For 11 crystals that contain hafnium, band gaps were computed at the PBEsol level using CP2K and are summarized in the table. Input structures were relaxed with PBE+D3(BJ) in a separate step. The mean atomic masses listed are formula-based values, not calculation results. Calculations with PBEsol tend to give band gaps smaller than experiment.

```
crystal	mean atomic mass (u)	band gap (eV)
ZrHfS4 (C2/m)	66.33	0.65
HfPbPN (R3m)	107.67	0.00
Hf5Se2S8 (P-3m1)	87.12	0.42
HfTiSe2S2 (Pm)	74.74	0.00
ZrHfTeSeS2 (Pm)	90.07	0.00
ZrHf2Te3Se3 (P3m1)	118.66	0.00
HfSnS4 (P-3m1)	70.91	0.81
Hf2TiS6 (C2/m)	66.36	0.26
HfSeS (P-3m1)	96.51	0.53
HfCl4 (P2/c)	64.06	3.88
HfVSe4 (P2/m)	90.89	0.00
```

A larger band gap is mostly accompanied by a lower mean atomic mass. HfSeS deviates from this trend: its band gap (0.53 eV) exceeds that of HfTiSe2S2 (0.00 eV), yet its mean atomic mass (96.51 u) is higher than that of HfTiSe2S2 (74.74 u).